### Formation energy, density, mean nearest-neighbour distance and minimum direct gap of crystals of space group C2/m

Listed here are 19 crystals of space group C2/m together with their formation energy, density, mean nearest-neighbour distance and minimum direct gap. The calculations used PBE as implemented in VASP 6.6.1.

```
crystal	formation energy (eV/atom)	density (g/cm³)	mean nearest-neighbour distance (Å)	minimum direct gap (eV)
Pb8Te7Se	-0.4286	7.861	3.23	0.8
Ca4AsPI2	-1.4621	3.504	3.00	1.7
Ag2IBr	-0.3319	6.457	2.90	0.9
Mg3Zn2Cd3S8	-0.8226	4.431	2.61	1.0
NaAuBr3	-0.7960	4.740	2.57	0.5
Zr2HfTiS8	-1.4718	4.044	2.50	0.2
TiPt2SnS8	-0.5430	5.210	2.43	0.7
YInN2	-0.7026	6.885	2.37	0.5
YScIn2N4	-0.7337	6.655	2.32	2.0
Lu4PClO4	-2.9865	8.181	2.30	0.6
YSc6InN8	-1.5685	4.998	2.25	0.4
YSc4AlN6	-1.6533	4.508	2.22	0.7
Ca2HfTeO6	-2.5532	5.818	2.15	2.3
Mg3SnO4	-2.1007	4.469	2.13	1.6
Mg2In2O5	-2.0001	5.371	2.09	1.7
Hf2In2O7	-2.5281	6.792	2.00	2.6
GeSn3O8	-1.6097	6.494	1.99	0.6
Ga4GeO8	-1.7963	5.393	1.88	2.0
YAl3O6	-3.0706	3.781	1.85	4.5
```

The largest mean nearest-neighbour distance in the table belongs to Pb8Te7Se, at 3.23 Å, and the smallest to YAl3O6, at 1.85 Å. Crystals with a higher formation energy mostly have a larger mean nearest-neighbour distance as well. The trend does not hold for GeSn3O8 and Lu4PClO4. Although the formation energy of GeSn3O8 is higher (-1.6097 eV/atom versus -2.9865 eV/atom), its mean nearest-neighbour distance is smaller (1.99 Å versus 2.30 Å).

With PBE, calculated volumes usually come out slightly large, so the densities are slightly low. Some of these crystals exist only on paper, and calculations like these cannot show which ones can be made.